A table of electron affinity and energy above the bulk for sheets that contain sulfur

This table gives calculated electron affinity and energy above the bulk for 14 sheets that contain sulfur. The calculations used PBE+D3(BJ) and were run in Quantum ESPRESSO.

| crystal | form | electron affinity (eV) | energy above the bulk (J/m²) |
|---|---|---|---|
| As4Se3S3 | single layer | 4.41 | 0.460 |
| SiS2 | single layer | 3.20 | 0.252 |
| InS | 4 layers | 4.81 | 0.309 |
| AgSO3F | 2 layers | 4.58 | 0.344 |
| In2S3 | single layer | 5.78 | 0.317 |
| Sb4Te4SeS | single layer | 4.16 | 0.451 |
| SiSn3S8 | 2 layers | 5.36 | 0.346 |
| Bi4Te3S3 | 2 layers | 4.96 | 0.364 |
| HgSbS3 | 2 layers | 5.10 | 0.356 |
| GeS2 | 2 layers | 4.37 | 0.325 |
| HgSO4 | single layer | 5.12 | 0.576 |
| Sb4Se3S3 | 2 layers | 4.99 | 0.385 |
| Bi4Te4SeS | 2 layers | 4.54 | 0.434 |
| Sn3Se2S4 | single layer | 5.22 | 0.330 |

The energy above the bulk does not follow the electron affinity in any clear way.